Calculated values of surface energy and mean nearest-neighbour distance are given below for 11 films that contain carbon. All calculations were performed with r2SCAN+D3(BJ)-ATM in the unnamed plane-wave code.

| crystal | crystal structure | film | surface energy (J/m²) | mean nearest-neighbour distance (Å) |
|---|---|---|---|---|
| Hf2CN4(10-11) | P-3m1 | 14.2 Å | 1.18 | 1.709 |
| KCaCO3F(11-20) | P-6m2 | 7.7 Å | 0.63 | 1.762 |
| CsCSN(100) | Pnma | 12.3 Å | 0.19 | 1.786 |
| KSrCO3F(11-20) | P-6m2 | 5.2 Å | 0.58 | 1.821 |
| Na5LiC6(010) | Imm2 | 6.1 Å | 0.54 | 1.861 |
| Ti3MoSi2C6(100) | C2 | 9.7 Å | 1.73 | 1.897 |
| Si2GeSnC2(11-20) | P3m1 | 3.5 Å | 0.90 | 1.916 |
| ZrZnAgC2(100) | I-4m2 | 6.1 Å | 0.96 | 2.023 |
| Ti2CN(11-20) | R-3m | 9.0 Å | 3.75 | 2.049 |
| HfTaNbC3(110) | I4mm | 9.0 Å | 1.80 | 2.160 |
| ZrTiC2(110) | P4/mmm | 20.5 Å | 1.78 | 2.221 |

At the top of the range in mean nearest-neighbour distance stands ZrTiC2(110) with 2.221 Å. At the bottom stands Hf2CN4(10-11) with 1.709 Å. Crystals with a higher surface energy mostly have a larger mean nearest-neighbour distance as well. An exception is seen for Hf2CN4(10-11) and Na5LiC6(010): Hf2CN4(10-11) has the higher surface energy of the two (1.18 J/m² against 0.54 J/m²), yet its mean nearest-neighbour distance is smaller (1.709 Å against 1.861 Å).